Band gap, electron affinity and ionisation energy for a set of films with (100) faces

For 11 films with (100) faces, the following table gives the band gap, electron affinity and ionisation energy as calculated with PBE+D4 in CP2K. We use crystal structures that were relaxed beforehand with PBE.

\begin{tabular}{lrrrrr}
\hline
crystal & crystal structure & film & band gap (eV) & electron affinity (eV) & ionisation energy (eV) \\
\hline
Sr4As2O(100) & I4/mmm & 4.9 Å & 0.84 & 1.839 & 2.684 \\
CsRbGa2S4(100) & C2 & 14.1 Å & 2.60 & 2.193 & 4.798 \\
Ga2InAsP2(100) & Imm2 & 8.1 Å & 1.27 & 3.922 & 5.193 \\
Ga5As2P3(100) & I-4m2 & 7.9 Å & 1.16 & 4.034 & 5.197 \\
Cd5Te2S3(100) & I-4m2 & 8.8 Å & 1.15 & 4.127 & 5.277 \\
NaAuO2(100) & C2/m & 8.9 Å & 0.86 & 4.675 & 5.531 \\
AlGa4P5(100) & Imm2 & 5.8 Å & 0.55 & 5.067 & 5.618 \\
Al2InAs2P(100) & Imm2 & 4.1 Å & 1.93 & 3.744 & 5.677 \\
LuInO3(100) & C2/m & 17.5 Å & 1.91 & 4.268 & 6.182 \\
Ga2O3(100) & C2/m & 18.2 Å & 1.96 & 5.163 & 7.124 \\
Cd3Br4F2(100) & I4/mmm & 8.1 Å & 2.38 & 4.947 & 7.330 \\
\hline
\end{tabular}

- The table shows a general tendency for the electron affinity to increase along with the ionisation energy, although not in every case.
- Compared with Cd5Te2S3(100), Al2InAs2P(100) has a higher ionisation energy, 5.677 eV against 5.277 eV, but an electron affinity that is smaller, 3.744 eV against 4.127 eV.
- Another exception appears with LuInO3(100) and AlGa4P5(100). The ionisation energy of LuInO3(100) is higher, 6.182 eV compared with 5.618 eV for AlGa4P5(100), but its electron affinity (4.268 eV) is smaller than that of AlGa4P5(100) (5.067 eV).
- The electron affinity ranges from 1.839 eV for Sr4As2O(100) to 5.163 eV for Ga2O3(100).
- Averaged over the 4 crystals that contain arsenic, the electron affinity is 3.385 eV, compared with 4.349 eV for the rest.